Listed below are 6 films with (10-10) faces together with their electron affinity, band gap and ionisation energy. All values were calculated with PBE+D3 using SIESTA. Prior to these calculations, the structures were relaxed with PBEsol.

| crystal | crystal structure | film | electron affinity (eV) | band gap (eV) | ionisation energy (eV) |
|---|---|---|---|---|---|
| CdTe(10-10) | P3_121 | 5.2 Å | 3.835 | 1.4 | 5.2 |
| AlInO3(10-10) | P6_3/mmc | 8.5 Å | 4.294 | 1.4 | 5.7 |
| AlGa4N5(10-10) | – | 14 Å, Al at the surface | 3.547 | 1.8 | 5.4 |
| Ga4BN5(10-10) | – | 14 Å, B at the surface | 3.917 | 2.0 | 5.9 |
| AlN(10-10) | wurtzite | 8.1 Å | 2.945 | 2.7 | 5.6 |
| SiC(10-10) | wurtzite | 10.7 Å, H-capped | 2.235 | 2.8 | 5.0 |

In general, the electron affinity is smaller where the band gap is larger. An exception is found for Ga4BN5(10-10) and CdTe(10-10): the band gap of Ga4BN5(10-10) is larger (2.0 eV against 1.4 eV), yet its electron affinity is larger (3.917 eV against 3.835 eV).